The following table gives calculated values of the effective electron mass, band gap and density for 13 crystals of space group P-1. All calculations were carried out with PBE in VASP 6.6.1.

\begin{tabular}{lrrr}
\hline
crystal & electron mass (mₑ) & band gap (eV) & density (g/cm³) \\
\hline
Bi3AsO7 & 1.0 & 2.06 & 8.324 \\
Ba2Sr2ZrHf3O12 & 0.6 & 3.68 & 7.306 \\
Te3SeO12 & 0.7 & 0.86 & 5.695 \\
NaLiSc4Au2O8 & 0.9 & 2.58 & 5.427 \\
Al2SnO5 & 0.3 & 2.24 & 4.781 \\
Li3InMo2As2O14 & 3.2 & 2.86 & 4.236 \\
Li3GaMo2As2O14 & 2.5 & 2.85 & 4.182 \\
Cs2Li2SiO4 & 0.5 & 3.80 & 4.120 \\
Li2BiSbF12 & 2.0 & 2.89 & 4.088 \\
Li3AlMo2As2O14 & 2.4 & 2.83 & 3.992 \\
CaAl2Ga2O7 & 0.4 & 3.18 & 3.564 \\
Na4SnO4 & 0.4 & 2.09 & 3.255 \\
SiGeS4O12 & 0.9 & 3.66 & 2.944 \\
\hline
\end{tabular}

Of all the crystals listed, Li3InMo2As2O14 had the largest effective electron mass and Al2SnO5 the smallest. No clear relation between the density and the effective electron mass appeared in this table.